For 7 crystals that contain vanadium, the density of states near the Fermi level and Fermi velocity below were calculated with PW91 in GPAW 26.7.0. The structures were relaxed beforehand with PBEsol. The mean atomic mass is not a calculated result but follows from the formula.

```
crystal  structure  mean atomic mass (u)  DOS within 0.2 eV of the Fermi level (states/eV per atom)  mean Fermi velocity (×10⁵ m/s)
VB2         P6/mmm                  24.2                                                       0.40                            4.95
TaVC2       P4/mmm                  64.0                                                       0.50                            5.23
LiVO2         R-3m                  22.5                                                       0.54                            2.85
TiVCN       P4/mmm                  31.2                                                       0.54                            4.86
TiVGe2        Cmmm                  61.0                                                       0.69                            3.17
VWC2          Pmm2                  64.7                                                       0.73                            2.99
LiVTe2        R-3m                  78.3                                                       0.95                            1.16
```

The Fermi velocity ranges from 1.16 ×10⁵ m/s for LiVTe2 to 5.23 ×10⁵ m/s for TaVC2. As a rule, a higher density of states near the Fermi level goes with a lower Fermi velocity in this table. One exception: TiVGe2 has a higher density of states near the Fermi level than LiVO2 (0.69 states/eV per atom against 0.54 states/eV per atom), while its Fermi velocity is higher (3.17 ×10⁵ m/s against 2.85 ×10⁵ m/s).